Calculated outward shift of the neighbours, maximum shift of a host atom and defect formation energy of point defects in crystals that contain indium

For 9 point defects in crystals that contain indium, we collect here the outward shift of the neighbours, maximum shift of a host atom and defect formation energy as calculated with PET-MAD-S 1.6 using UPET.

| crystal | crystal structure | defect | mean outward shift of neighbours (Å) | max. shift of a host atom (Å) | defect formation energy (eV) |
|---|---|---|---|---|---|
| In2SbAs | P-4m2 | As-on-In antisite (next to 4 As), cell of 32 atoms | -0.05 | 0.050 | 1.9 |
| In7As2P5 | Imm2 | P-on-As antisite, cell of 28 atoms | -0.06 | 0.071 | 0.0 |
| Al2GaInSb4 | I-42m | In-on-Al antisite, cell of 32 atoms | 0.13 | 0.128 | 0.1 |
| AlGaIn2Sb2As2 | Pmm2 | Al-on-In antisite, cell of 32 atoms | -0.14 | 0.137 | -0.2 |
| In6SbAs4P | Pm | In-on-As antisite (site 4 of 4), cell of 24 atoms | 0.11 | 0.149 | 2.2 |
| In4Te3 | R-3m | In-on-Te antisite (site 2 of 2), cell of 28 atoms | -0.07 | 0.240 | 1.7 |
| InSbTe3 | P-1 | Sb-on-In antisite, cell of 30 atoms | -0.02 | 0.307 | 0.8 |
| AlIn2SbP2 | P-3m1 | In vacancy, cell of 23 atoms | 0.11 | 0.418 | 0.9 |
| AlInSbN | R3m | Al-on-Sb antisite, cell of 28 atoms | -0.15 | 0.603 | 1.0 |

We find no consistent pattern linking the outward shift of the neighbours to the maximum shift of a host atom in this table. The largest outward shift of the neighbours in the table belongs to the In-on-Al antisite in Al2GaInSb4 (0.13 Å), and the smallest to the Al-on-Sb antisite in AlInSbN (-0.15 Å).

The defects are neutral, and their energies refer to atoms exchanged with the pure elements.